Calculations with LDA in Quantum ESPRESSO gave the minimum direct gaps of 9 crystals that contain selenium. The table below shows the results. The geometries come from an earlier relaxation with HSE06+D3. The mean atomic mass was not computed in the calculations. It is derived from the formula.

```
crystal   structure  mean atomic mass (u)  minimum direct gap (eV)
H4SeCN2    P2_12_12                  15.4                    3.100
Se2C           Pnma                  56.7                    2.474
Mo2SeS3          Pm                  61.2                    1.533
Ga2SeS           Cm                  62.6                    1.585
P2Te2Se        R-3m                  79.2                    0.439
AlIn2Se3         P1                  82.3                    0.780
As2Te2Se       R-3m                  96.8                    0.425
InSe            R3m                  96.9                    0.217
HfSe2     CdI2 type                 112.1                    1.343
```

The minimum direct gap ranges from 0.217 eV for InSe to 3.100 eV for H4SeCN2. Most crystals with a larger minimum direct gap show a lower mean atomic mass. Compare HfSe2 and P2Te2Se. The minimum direct gap is 1.343 eV for HfSe2 and 0.439 eV for P2Te2Se. The mean atomic mass is 112.1 u for HfSe2 and 79.2 u for P2Te2Se. So HfSe2 has the larger minimum direct gap but the higher mean atomic mass.